# Films that contain carbon: density of states near the Fermi level and work function

The table below lists the density of states near the Fermi level and work function of 15 films that contain carbon, all of which I calculated with PBE in GPAW 26.7.0.

| crystal | crystal structure | film | DOS within 0.2 eV of the Fermi level (states/eV per atom) | work function (eV) |
|---|---|---|---|---|
| Si4SnC(11-20) | – | 7 Å, Sn at the surface | 0.222 | 4.29 |
| Hf2TiC3(110) | – | 10 Å, Ti at the surface | 0.313 | 4.00 |
| SiC(10-10) | NiAs type | 12.4 Å | 0.356 | 5.92 |
| Si3SnC2(11-20) | P3m1 | 5.3 Å | 0.404 | 4.64 |
| ScVC2(11-20) | R-3m | 7.7 Å | 0.412 | 3.82 |
| Si2GeC(100) | Pmn2_1 | 5.2 Å | 0.452 | 4.78 |
| Zr2HfCN2(010) | Imm2 | 4.6 Å | 0.469 | 2.49 |
| NbC(0001) | P6_3/mmc | 4.4 Å | 0.482 | 3.59 |
| LuNi2B2C(100) | I4/mmm | 8.7 Å | 0.572 | 4.29 |
| NbW3C4(100) | Imm2 | 7.4 Å | 0.574 | 4.41 |
| VC(001) | rock salt | 16.6 Å | 0.575 | 4.23 |
| TaVC2(11-20) | R-3m | 7.7 Å | 0.641 | 4.03 |
| TiNb3C2(10-10) | – | 11 Å, Ti at the surface | 0.663 | 3.08 |
| Ti5C2N3(100) | C2/m | 4.4 Å | 0.768 | 4.42 |
| Mo2C(11-20) | P-3m1 | 7.7 Å | 0.772 | 4.01 |

Knowing the work function of a crystal in this table tells little about its density of states near the Fermi level. With work functions of 4.00 eV and 4.01 eV, Hf2TiC3(110) and Mo2C(11-20) are almost alike in this respect. Their densities of states near the Fermi level, 0.313 states/eV per atom and 0.772 states/eV per atom, are not. No crystal here exceeds the density of states near the Fermi level of Mo2C(11-20), which is 0.772 states/eV per atom, and none falls below that of Si4SnC(11-20), which is 0.222 states/eV per atom. Averaged over the 4 crystals that contain silicon, the density of states near the Fermi level comes to 0.358 states/eV per atom, against 0.567 states/eV per atom for the rest.